Band gap, density and volume per atom in crystals that contain sulfur

I calculated the band gap, density and volume per atom of 9 crystals that contain sulfur with B3PW91, using VASP, and the table lists the results. I did not calculate the mean atomic mass: it follows from the formula alone.

```
crystal,mean atomic mass (u),band gap (eV),density (g/cm³),volume per atom (Å³)
LaSO (Cmce),62,2.96,5.308,19.50
Cu2ZnSnS4 (I-42m),55,1.53,4.499,20.27
Mg2PbS3 (P-3m1),59,2.30,4.739,20.56
ZnCuAgSnS4 (I-4),60,1.48,4.617,21.75
Cd2PbS3 (P-3m1),88,1.69,6.519,22.42
ZnAg2SnS4 (I-42m),66,1.69,4.695,23.35
ZnCd3Se3S (Amm2),84,1.81,5.215,26.73
ScCdSbS (R3m),78,1.51,4.217,30.64
ZnCd3Te3S (Amm2),102,1.19,5.423,31.29
```

On the whole, the volume per atom is larger where the mean atomic mass is higher. LaSO has a higher mean atomic mass than Mg2PbS3 (62 u against 59 u), yet its volume per atom is smaller: 19.50 Å³ against 20.56 Å³. Likewise, Cd2PbS3 runs against the tendency when set beside ScCdSbS: its mean atomic mass is higher (88 u against 78 u), while its volume per atom is smaller (22.42 Å³ against 30.64 Å³). The volume per atom ranges from 19.50 Å³ for LaSO to 31.29 Å³ for ZnCd3Te3S. A mean volume per atom of 27.77 Å³ for the 4 crystals that contain cadmium stands against a mean of 21.09 Å³ for all others.